MACE-MPA-0 calculations in MACE 0.3.16 supplied the density and volume per atom of the 12 crystals that contain thallium in the following table. Only the mean atomic mass is not a computed value. It is given by the formula of each crystal.

| crystal | structure | density (g/cm³) | mean atomic mass (u) | volume per atom (Å³) |
|---|---|---|---|---|
| Tl2CO | P3m1 | 9.62 | 109.2 | 18.845 |
| Ti3TlC | Pm-3m | 7.89 | 72.0 | 15.154 |
| Ba2LaTlCu2O7 | Pmm2 | 7.09 | 65.9 | 15.436 |
| TlBr | CsCl type | 6.93 | 142.1 | 34.080 |
| NbTl3Se4 | I-43m | 6.85 | 127.7 | 30.970 |
| Sr2TlCuO5 | P4/mmm | 6.84 | 58.1 | 14.116 |
| TlF3 | R-3c | 6.19 | 65.3 | 17.517 |
| GaIn2TlTe6 | P-6m2 | 5.94 | 126.9 | 35.463 |
| Sc3TlB | Pm-3m | 5.72 | 70.0 | 20.326 |
| KTlPb2I6 | P4/mmm | 4.63 | 141.9 | 50.935 |
| Ba2TlPCl2 | P-6m2 | 4.45 | 96.8 | 36.147 |
| AlTlH4 | I-4m2 | 4.35 | 39.2 | 14.979 |

- No crystal in the table exceeds KTlPb2I6 in volume per atom (50.935 Å³), and none falls below Sr2TlCuO5 (14.116 Å³).
- On the whole, the volume per atom is larger where the mean atomic mass is higher.
- An exception is NbTl3Se4: its mean atomic mass is higher than that of Ba2TlPCl2 (127.7 u against 96.8 u), yet its volume per atom is smaller (30.970 Å³ against 36.147 Å³).
- With nearly equal mean atomic mass, 142.1 u for TlBr and 141.9 u for KTlPb2I6, the two crystals differ clearly in volume per atom: 34.080 Å³ against 50.935 Å³.
- For the 3 crystals that contain oxygen, the mean volume per atom comes to 16.132 Å³. The remaining crystals average 28.397 Å³.